The table lists the net spin moment per atom and mean nearest-neighbour distance of 8 single layers. All values were calculated with PBE in VASP.

```
crystal     net moment per atom (μB)  mean nearest-neighbour distance (Å)
Ti2Br3Cl3                       0.25                               2.4908
MnPtS4                          0.50                               2.3610
CrMoGe2Te6                      0.60                               2.6258
NiF2                            0.67                               2.0400
MnBiSbS4                        0.71                               2.6609
GdYBr6                          0.88                               2.8193
CoCl2                           1.00                               2.4383
MnZnPCl                         1.24                               2.3783
```

A clear link between net spin moment per atom and mean nearest-neighbour distance is not seen here.